**Density and mean nearest-neighbour distance of crystals of four elements from calculation**

Using UPET with PET-OMAD-S, we calculated the density and mean nearest-neighbour distance of 10 crystals of four elements, and the results are collected in the table. Mean atomic mass is not a calculated result but follows from the chemical formula.

| crystal | structure | density (g/cm³) | mean atomic mass (u) | mean nearest-neighbour distance (Å) |
|---|---|---|---|---|
| MgMoH2O5 | P-1 | 3.18 | 22.5 | 1.54 |
| WGePbO6 | P2 | 5.00 | 62.2 | 1.80 |
| YAl6GaN8 | Pm | 3.93 | 27.0 | 1.91 |
| Zr2HfTi2N5 | R-3m | 8.16 | 52.7 | 2.18 |
| Al3GaCd2S8 | C2 | 3.39 | 45.1 | 2.30 |
| Ga3SbAsP | Imm2 | 5.13 | 72.8 | 2.45 |
| Li2AlInSe4 | I-4 | 4.03 | 58.9 | 2.45 |
| NbV2WGe8 | Pmmm | 8.93 | 80.0 | 2.65 |
| TaRuWMo | F-43m | 15.11 | 140.5 | 2.72 |
| Cs2GeI3Cl3 | R3m | 4.18 | 91.7 | 2.78 |

In general, a higher density goes with a higher mean atomic mass in this table. Consider Zr2HfTi2N5 and Cs2GeI3Cl3. Although the density of Zr2HfTi2N5 is higher (8.16 g/cm³ against 4.18 g/cm³), its mean atomic mass is lower: 52.7 u against 91.7 u. For Cs2GeI3Cl3, the heavier atoms do not make it the denser crystal. Each atom occupies 36.39 Å³, compared with 10.71 Å³ for Zr2HfTi2N5, and density is mean atomic mass divided by volume per atom. That settles which of the two is less dense. At 15.11 g/cm³, the density of TaRuWMo is the highest listed. MgMoH2O5 sits at the other end with 3.18 g/cm³.